### Density and lattice parameter a across crystals with the diamond structure

For 10 crystals with the diamond structure, the density and lattice parameter a given here were computed with PBEsol, using the unnamed code.

```json
[
  {"crystal": "Ir", "density (g/cm³)": 15.3, "a (Å)": 5.51},
  {"crystal": "Pd", "density (g/cm³)": 7.7, "a (Å)": 5.68},
  {"crystal": "Bi", "density (g/cm³)": 7.5, "a (Å)": 7.17},
  {"crystal": "Fe", "density (g/cm³)": 6.7, "a (Å)": 4.80},
  {"crystal": "Zr", "density (g/cm³)": 5.2, "a (Å)": 6.14},
  {"crystal": "Ba", "density (g/cm³)": 4.5, "a (Å)": 7.40},
  {"crystal": "V", "density (g/cm³)": 4.4, "a (Å)": 5.36},
  {"crystal": "Ti", "density (g/cm³)": 3.8, "a (Å)": 5.52},
  {"crystal": "C", "density (g/cm³)": 3.5, "a (Å)": 3.55},
  {"crystal": "Li", "density (g/cm³)": 0.5, "a (Å)": 5.88}
]
```

Within this table there is no discernible connection between the lattice parameter a and the density.